## Table of effective electron mass and band gap for crystals of space group Imm2 that contain oxygen

The effective electron mass and band gap of 7 crystals of space group Imm2 that contain oxygen were calculated with LDA. The program was GPAW. The results are in the table. The crystal structures were relaxed beforehand with PBEsol.

<table>
<tr><th>crystal</th><th>electron mass (mₑ)</th><th>band gap (eV)</th></tr>
<tr><td>CaHfAl2O6</td><td>1.10</td><td>4.1</td></tr>
<tr><td>BaSrHf2O6</td><td>0.57</td><td>3.8</td></tr>
<tr><td>Nb2Sn2Pb4O13</td><td>0.35</td><td>1.4</td></tr>
<tr><td>HfSiGeSnO8</td><td>0.30</td><td>2.2</td></tr>
<tr><td>SiGe2SnO8</td><td>0.25</td><td>1.7</td></tr>
<tr><td>SiGeSn2O8</td><td>0.24</td><td>1.6</td></tr>
<tr><td>Sn2Pb4P2O13</td><td>0.24</td><td>0.8</td></tr>
</table>

Crystals with a larger effective electron mass mostly have a larger band gap as well. The trend fails for Nb2Sn2Pb4O13 and SiGe2SnO8. Their effective electron mass values are 0.35 mₑ and 0.25 mₑ. Their band gap values are 1.4 eV and 1.7 eV. The band gap of Nb2Sn2Pb4O13 is smaller, although its effective electron mass is larger.